# Table of maximum atomic spin moment and maximum gap near the Fermi level for point defects in crystals that contain aluminium

We calculate the maximum atomic spin moment and maximum gap near the Fermi level of 7 point defects in crystals that contain aluminium with LDA in VASP, and the table below gives the results. Before these calculations, PBEsol relaxes all crystal structures.

| crystal | crystal structure | defect | max. spin moment of an atom (μB) | max. gap near the Fermi level (eV) |
|---|---|---|---|---|
| AlF3 | R-3c | F vacancy, cell of 31 atoms | 0.08 | 5.109 |
| Al2CS | Cm | Al vacancy (4-fold site), −1.6% biaxial strain in the (11-20) plane, cell of 31 atoms | 0.32 | 1.614 |
| Cr3AlCl4O4 | – | Cr vacancy (6-fold site), sheet, cell of 23 atoms | 2.39 | 0.221 |
| ScAl3O6 | R3 | Sc vacancy, cell of 39 atoms | 0.37 | 4.662 |
| LaAlO3 | R-3c | Ta-doped, cell of 40 atoms | 1.20 | 3.546 |
| Sc2AlGaO6 | R3 | Al interstitial, cell of 41 atoms | 0.20 | 1.995 |
| Al4AsP3 | Cm | As vacancy, cell of 31 atoms | 0.04 | 1.037 |

The Cr vacancy in Cr3AlCl4O4 gives the smallest maximum gap near the Fermi level we find in this table, 0.221 eV, while the F vacancy in AlF3 gives the largest maximum gap near the Fermi level, 5.109 eV. We find no clear link between maximum gap near the Fermi level and maximum atomic spin moment here.